## Crystals that contain palladium: density of states near the Fermi level and mean nearest-neighbour distance

The table holds 16 crystals that contain palladium with their density of states near the Fermi level and mean nearest-neighbour distance, all calculated with r2SCAN using VASP.

```
crystal      structure  DOS within 0.2 eV of the Fermi level (states/eV per atom)  mean nearest-neighbour distance (Å)
CrNiPdPt          P2/m                                                      1.117                               2.6524
MgPd3           I4/mmm                                                      0.821                               2.7716
ThPd              Pnma                                                      0.820                               2.9918
Co6NiPd           Pmm2                                                      0.798                               2.4579
PdSb       zinc blende                                                      0.701                               2.5794
Ti3PdSi4            Pm                                                      0.606                               2.4643
PdSi             I-4m2                                                      0.505                               2.5017
PdPtTe2          P-3m1                                                      0.485                               2.8003
ScPd2Sn        Heusler                                                      0.452                               2.8338
PdAs2O6          P-31m                                                      0.442                               1.8830
PdRu3Ge4            Pm                                                      0.427                               2.4822
Au3PdSn           P3m1                                                      0.400                               2.7351
CaTiPd4P4         C2/m                                                      0.388                               2.3463
LiMg2Pd        Heusler                                                      0.375                               2.7860
TlPd6BBi           P-6                                                      0.341                               2.5210
Pd2GeSn         Pmn2_1                                                      0.234                               2.5789
```

The density of states near the Fermi level runs from 0.234 states/eV per atom for Pd2GeSn up to 1.117 states/eV per atom for CrNiPdPt. I checked whether the density of states near the Fermi level tracks the mean nearest-neighbour distance, and in this set it does not in any clear way. MgPd3 and LiMg2Pd have nearly the same mean nearest-neighbour distance (2.7716 Å and 2.7860 Å), but clearly different densities of states near the Fermi level (0.821 states/eV per atom and 0.375 states/eV per atom). I split the table: the 3 crystals that contain tin average 0.362 states/eV per atom in density of states near the Fermi level, the remaining ones 0.602 states/eV per atom.